Ionisation energy, electron affinity and band gap in films that contain magnesium

The table below lists the ionisation energy, electron affinity and band gap of 19 films that contain magnesium, all of which I calculated with LDA in CP2K. The structures used here had been relaxed beforehand with r2SCAN, not with the method of the calculations themselves.

| crystal | crystal structure | film | ionisation energy (eV) | electron affinity (eV) | band gap (eV) |
|---|---|---|---|---|---|
| MgSnAs2(110) | I-42d | 6.5 Å | 5.2 | 4.7 | 0.483 |
| MgTiO3(0001) | R-3 | 9.2 Å | 6.0 | 2.5 | 3.583 |
| MgInBr3(001) | Pnma | 7.6 Å | 6.5 | 3.3 | 3.167 |
| MgCd3O4(010) | Amm2 | 8.6 Å | 5.7 | 5.0 | 0.723 |
| MgO(110) | rock salt | 6.0 Å | 5.0 | 3.2 | 1.828 |
| Mg2Ge(111) | antifluorite | 11.0 Å | 3.4 | 2.8 | 0.523 |
| MgTe(10-10) | wurtzite | 15.8 Å | 6.1 | 3.9 | 2.246 |
| MgZn2Se3(11-20) | P3m1 | 4.1 Å | 6.1 | 3.6 | 2.490 |
| MgZn2Te3(11-20) | P3m1 | 4.4 Å | 5.8 | 3.2 | 2.595 |
| NaMgF3(001) | Pnma | 8.0 Å | 8.3 | 2.7 | 5.590 |
| MgCdSe2(11-20) | R-3m | 3.9 Å | 5.5 | 4.3 | 1.203 |
| MgCdS2(11-20) | P3m1 | 8.2 Å | 6.4 | 4.1 | 2.320 |
| MgCdTe2(11-20) | P3m1 | 9.2 Å | 5.8 | 3.8 | 2.004 |
| Mg2PCl(11-20) | P-6m2 | 11.2 Å | 5.2 | 4.1 | 1.098 |
| MgZnO2(010) | Cm | 6.5 Å | 5.9 | 3.9 | 2.007 |
| Mg3Se2S(10-10) | P-3m1 | 6.6 Å | 4.4 | 3.7 | 0.645 |
| MgS(10-10) | P6_3mc | 3.5 Å | 4.8 | 3.8 | 0.999 |
| MgHgTe2(11-20) | R3m | 9.2 Å | 5.6 | 4.2 | 1.347 |
| MgS2(11-20) | R-3m | 9.8 Å | 5.0 | 4.2 | 0.803 |

On the whole, the ionisation energy is higher where the band gap is larger. The ionisation energy of MgO(110) is lower than that of MgCd3O4(010) (5.0 eV against 5.7 eV), even though MgO(110) has the larger band gap (1.828 eV against 0.723 eV). I find the highest ionisation energy for NaMgF3(001) and the lowest for Mg2Ge(111), at 8.3 eV and 3.4 eV respectively.